**Calculated substitution energy and maximum gap near the Fermi level of point defects in crystals that contain aluminium**

We calculate the substitution energy and maximum gap near the Fermi level of 16 point defects in crystals that contain aluminium with r2SCAN, using VASP, and collect the values in the table below.

| crystal | crystal structure | defect | substitution energy (eV) | max. gap near the Fermi level (eV) |
|---|---|---|---|---|
| K2NaAlF6 | Fm-3m | Ag-doped, cell of 40 atoms | 4.489 | 4.49 |
| AlGa3O6 | R3 | Sn-doped, cell of 40 atoms | 3.450 | 3.53 |
| Sr2NbAlO6 | Fm-3m | Ge-doped, cell of 40 atoms | 5.737 | 3.47 |
| ZnAl2O4 | spinel | As-doped, cell of 56 atoms | 7.472 | 3.14 |
| Mg2AlAgTe4 | I-42m | Cd-doped, cell of 40 atoms | 1.261 | 2.20 |
| AlIn3O6 | R3 | Hg-doped, cell of 40 atoms | 5.176 | 1.83 |
| AlGa3P4 | P-43m | Sn-doped, cell of 32 atoms | 2.165 | 1.73 |
| Al4As3P | R3m | Ge-doped, cell of 32 atoms | 2.487 | 1.45 |
| Al2Ga4As3P3 | P3m1 | Ge-doped, cell of 36 atoms | 1.868 | 1.17 |
| AlGaAg2Te4 | I-4 | Zn-doped, cell of 32 atoms | 0.816 | 1.11 |
| GaAlSb2 | I-42d | Hg-doped, cell of 40 atoms | 1.145 | 0.97 |
| Al2GaSb3 | I-4m2 | Se-doped, cell of 30 atoms | 0.124 | 0.94 |
| Sc3Al2N5 | R-3m | S-doped, cell of 40 atoms | 2.362 | 0.91 |
| Al4SbAs2P | P-42m | N-doped, cell of 64 atoms | 0.414 | 0.77 |
| Sc4AlN5 | I4/m | Ti-doped, cell of 30 atoms | 0.427 | 0.57 |
| AlIn3N4 | Pm | Ge-doped, cell of 32 atoms | 3.120 | 0.52 |

In most cases, a crystal with a higher substitution energy also has a larger maximum gap near the Fermi level. The tendency does not hold for Ge-doped AlIn3N4 and Zn-doped AlGaAg2Te4. With 3.120 eV against 0.816 eV, Ge-doped AlIn3N4 has the higher substitution energy, yet its maximum gap near the Fermi level is smaller: 0.52 eV against 1.11 eV. The 4 crystals that contain oxygen have a mean maximum gap near the Fermi level of 2.99 eV, the others a mean of 1.40 eV. Only neutral defects appear, and the reference for exchanged atoms is the pure elements.